### Results for crystals of space group I4/mmm: density, density of states at the Fermi level and mean nearest-neighbour distance

GPAW was used to calculate density, density of states at the Fermi level and mean nearest-neighbour distance at the PBE level for 11 crystals of space group I4/mmm, and the table reports the values obtained. The mean atomic mass is not a calculated result. It follows directly from the chemical formula. Volumes obtained with PBE are usually slightly larger than measured ones. The densities are correspondingly slightly too low.

```json
[
  {"crystal": "BaNi2As2", "density (g/cm³)": 6.57, "DOS at the Fermi level (states/eV per atom)": 0.8, "mean nearest-neighbour distance (Å)": 2.586, "mean atomic mass (u)": 81},
  {"crystal": "BaCo2As2", "density (g/cm³)": 6.72, "DOS at the Fermi level (states/eV per atom)": 0.7, "mean nearest-neighbour distance (Å)": 2.552, "mean atomic mass (u)": 81},
  {"crystal": "MoPb2", "density (g/cm³)": 12.55, "DOS at the Fermi level (states/eV per atom)": 0.7, "mean nearest-neighbour distance (Å)": 3.018, "mean atomic mass (u)": 170},
  {"crystal": "MoC2", "density (g/cm³)": 7.12, "DOS at the Fermi level (states/eV per atom)": 0.6, "mean nearest-neighbour distance (Å)": 1.671, "mean atomic mass (u)": 40},
  {"crystal": "TiAl2", "density (g/cm³)": 3.46, "DOS at the Fermi level (states/eV per atom)": 0.5, "mean nearest-neighbour distance (Å)": 2.807, "mean atomic mass (u)": 34},
  {"crystal": "Nb2S5", "density (g/cm³)": 2.38, "DOS at the Fermi level (states/eV per atom)": 0.4, "mean nearest-neighbour distance (Å)": 2.334, "mean atomic mass (u)": 49},
  {"crystal": "BaPd2As2", "density (g/cm³)": 7.59, "DOS at the Fermi level (states/eV per atom)": 0.4, "mean nearest-neighbour distance (Å)": 2.774, "mean atomic mass (u)": 100},
  {"crystal": "NbGe2", "density (g/cm³)": 7.99, "DOS at the Fermi level (states/eV per atom)": 0.3, "mean nearest-neighbour distance (Å)": 2.781, "mean atomic mass (u)": 79},
  {"crystal": "MoSn2", "density (g/cm³)": 9.31, "DOS at the Fermi level (states/eV per atom)": 0.2, "mean nearest-neighbour distance (Å)": 2.911, "mean atomic mass (u)": 111},
  {"crystal": "MoSi2", "density (g/cm³)": 6.19, "DOS at the Fermi level (states/eV per atom)": 0.1, "mean nearest-neighbour distance (Å)": 2.607, "mean atomic mass (u)": 51},
  {"crystal": "BaZn2As2", "density (g/cm³)": 5.88, "DOS at the Fermi level (states/eV per atom)": 0.0, "mean nearest-neighbour distance (Å)": 2.770, "mean atomic mass (u)": 84}
]
```

The highest density of states at the Fermi level in the table belongs to BaNi2As2 (0.8 states/eV per atom), the lowest to BaZn2As2 (0.0 states/eV per atom). No clear relation between mean nearest-neighbour distance and density of states at the Fermi level is seen in this table.